Table of lattice parameter a and density for crystals of space group P2/m that contain sulfur

We calculate the lattice parameter a and density of 16 crystals of space group P2/m that contain sulfur. We use PET-MAD-S 1.6+D3(BJ) and run the calculations in UPET. The table below shows the results. We list the mean atomic mass for comparison. It comes from the formula, not from the calculations.

```
crystal      a (Å)  mean atomic mass (u)  density (g/cm³)
HfTiS4       5.757                  59.1              4.8
Zr3HfSn4S16  7.347                  60.0              4.3
TiPtS4       5.670                  61.9              5.4
ScAg2SbS4    6.619                  63.8              5.3
ZrHfS4       5.828                  66.3              4.9
ZrSeS        6.005                  67.4              4.6
ZrPtS4       5.738                  69.1              5.5
PtSnS4       5.484                  73.7              5.9
ScAg2BiS4    6.644                  74.7              6.0
SnSeS        6.063                  76.6              5.2
Sb4Se3S3     6.841                  82.0              5.2
HfPtS4       5.702                  83.6              6.8
PtSnSe2S2    5.625                  89.3              6.6
W2SeS3       5.546                  90.5              8.0
W2Se3S       5.655                 106.1              8.8
BiSbTeSeS    7.150                 113.9              6.6
```

- The density ranges from 4.3 g/cm³ for Zr3HfSn4S16 to 8.8 g/cm³ for W2Se3S.
- As a rule, a higher mean atomic mass comes with a higher density. The rule is a tendency, not a law.
- An exception is Sb4Se3S3 against ZrPtS4: Sb4Se3S3 has the higher mean atomic mass of the two (82.0 u against 69.1 u), yet its density of 5.2 g/cm³ is lower than that of ZrPtS4 (5.5 g/cm³).
- Each atom of Sb4Se3S3 occupies more space than one of ZrPtS4, at 25.950 Å³ against 20.765 Å³. This explains the lower density of Sb4Se3S3, even though its atoms are heavier.